Table of density and volume per atom for crystals of space group P4/mmm

For 15 crystals of space group P4/mmm, the density and volume per atom were calculated with PBE, using the unnamed code, and are given in the following table. No calculation enters the mean atomic mass, which is given by the formula of each crystal. The densities obtained with PBE are usually slightly too low, since the volumes it gives are slightly larger than measured.

| crystal | mean atomic mass (u) | density (g/cm³) | volume per atom (Å³) |
|---|---|---|---|
| InGe2O2 | 58.4 | 4.604 | 21.1 |
| LiHgS | 79.9 | 5.860 | 22.6 |
| KAs2 | 63.0 | 3.727 | 28.1 |
| CsNiSn | 103.4 | 5.376 | 31.9 |
| La2TaO2 | 98.2 | 5.766 | 28.3 |
| Zr5TiC6 | 48.0 | 6.306 | 12.6 |
| Zn2BeO3 | 31.3 | 3.642 | 14.3 |
| Ga | 69.7 | 5.774 | 20.1 |
| NaBi | 116.0 | 6.650 | 29.0 |
| BaS | 84.7 | 4.943 | 28.5 |
| Na2H | 15.7 | 1.031 | 25.2 |
| MgSi | 26.2 | 2.506 | 17.4 |
| Al3GaIr | 68.6 | 5.197 | 21.9 |
| Si2Br3 | 59.2 | 2.919 | 33.7 |
| GeSn6 | 112.1 | 6.603 | 28.2 |

The density and the mean atomic mass tend to rise together across the table. Of Zr5TiC6 and BaS, it is Zr5TiC6 that has the higher density (6.306 g/cm³, against 4.943 g/cm³ for BaS). Its mean atomic mass, however, is lower: 48.0 u against 84.7 u. Density equals mean atomic mass over volume per atom. The volume per atom is 28.5 Å³ for BaS and 12.6 Å³ for Zr5TiC6, and the larger volume of BaS more than compensates for its heavier atoms. That is why BaS is the less dense crystal. Of all crystals listed, NaBi has the highest density (6.650 g/cm³) and Na2H the lowest (1.031 g/cm³).